### The maximum atomic spin moment and change in volume per atom of manganese-doped crystals

The table below lists the maximum atomic spin moment and change in volume per atom of 15 manganese-doped crystals, which I calculated with PBEsol in GPAW.

| crystal | crystal structure | defect | max. spin moment of an atom (μB) | change in volume (%) |
|---|---|---|---|---|
| Li2GaAu | F-43m | Mn-doped, cell of 32 atoms | 3.4 | -0.489 |
| SiGe3 | C2/m | Mn-doped, cell of 32 atoms | 3.0 | 0.191 |
| Cu | fcc | Mn-doped, cell of 27 atoms | 3.4 | 0.821 |
| SiGe2 | F222 | Mn-doped, −1% biaxial strain in the (110) plane, cell of 30 atoms | 3.1 | 0.872 |
| NaGaS2 | I-42d | Mn-doped, cell of 32 atoms | 3.7 | -1.268 |
| WGe2 | I4/mmm | Mn-doped, cell of 27 atoms | 1.1 | -0.874 |
| TaSiAs | P4/nmm | Mn-doped, cell of 24 atoms | 2.1 | -1.152 |
| SiGe | Cm | Mn-doped, cell of 36 atoms | 3.0 | 0.098 |
| LiFeP | P4/nmm | Mn-doped, cell of 24 atoms | 1.3 | 0.220 |
| HfSiO4 | I4_1/amd | Mn-doped, cell of 36 atoms | 3.1 | -1.309 |
| SiGe7 | Cmm2 | Mn-doped, −1% biaxial strain in the (110) plane, cell of 32 atoms | 2.9 | 0.212 |
| SiS2 | I-42d | Mn-doped, cell of 24 atoms | 2.6 | -0.728 |
| Li3In | Fm-3m | Mn-doped, cell of 32 atoms | 3.7 | -2.305 |
| LiGa2AgTe4 | I-4 | Mn-doped, cell of 32 atoms | 3.7 | -0.105 |
| In2CuS4 | spinel | Mn-doped, cell of 28 atoms | 2.7 | -2.715 |

The mean maximum atomic spin moment is 3.6 μB for the 3 crystals that contain gallium and 2.7 μB for all others. A plot of maximum atomic spin moment against change in volume per atom for these crystals would show no clear trend.